## Films that contain silver: density of states near the Fermi level, work function and surface energy

The numbers below are calculated, not measured. They give density of states near the Fermi level, work function and surface energy for 9 films that contain silver, from LDA runs in VASP 6.6.1.

```
crystal          crystal structure    film  DOS within 0.2 eV of the Fermi level (states/eV per atom)  work function (eV)  surface energy (J/m²)
Ti2Ag(110)                  I4/mmm  16.1 Å                                                        1.2               4.123                    2.2
Ti3AgS3(0001)             P6_3/mmc   8.9 Å                                                        0.8               4.124                    0.9
Ag2F(11-20)              CdI2 type   7.2 Å                                                        0.1               4.710                    1.0
AgAu2Sn(11-20)               P-6m2   6.2 Å                                                        0.3               4.751                    0.9
SrCuAgSi(11-20)                R3m   6.3 Å                                                        0.5               2.795                    1.0
YAg2(100)                   I4/mmm   7.3 Å                                                        0.7               3.637                    1.6
Al2CuAg(110)                  P4mm   6.0 Å                                                        0.4               4.598                    1.3
Ag3Au(001)                    C2/m   9.8 Å                                                        0.3               5.002                    1.3
MgAg(11-20)                   R-3m   4.5 Å                                                        0.5               3.772                    1.0
```

Of all these crystals, Ag3Au(001) has the largest work function and SrCuAgSi(11-20) the smallest. The values are 5.002 eV and 2.795 eV. If you sort by work function, the density of states near the Fermi level mostly drops as you go. A larger work function tends to mean a lower density of states near the Fermi level. SrCuAgSi(11-20) and Ti2Ag(110) are a counterexample. With 4.123 eV against 2.795 eV, Ti2Ag(110) has the larger work function. But its density of states near the Fermi level is higher: 1.2 states/eV per atom, against 0.5 states/eV per atom for SrCuAgSi(11-20). Likewise for Ti3AgS3(0001) and MgAg(11-20). For Ti3AgS3(0001) the work function is 4.124 eV, for MgAg(11-20) it is 3.772 eV. So Ti3AgS3(0001) has the larger work function. But the density of states near the Fermi level of Ti3AgS3(0001) (0.8 states/eV per atom) is higher than that of MgAg(11-20) (0.5 states/eV per atom).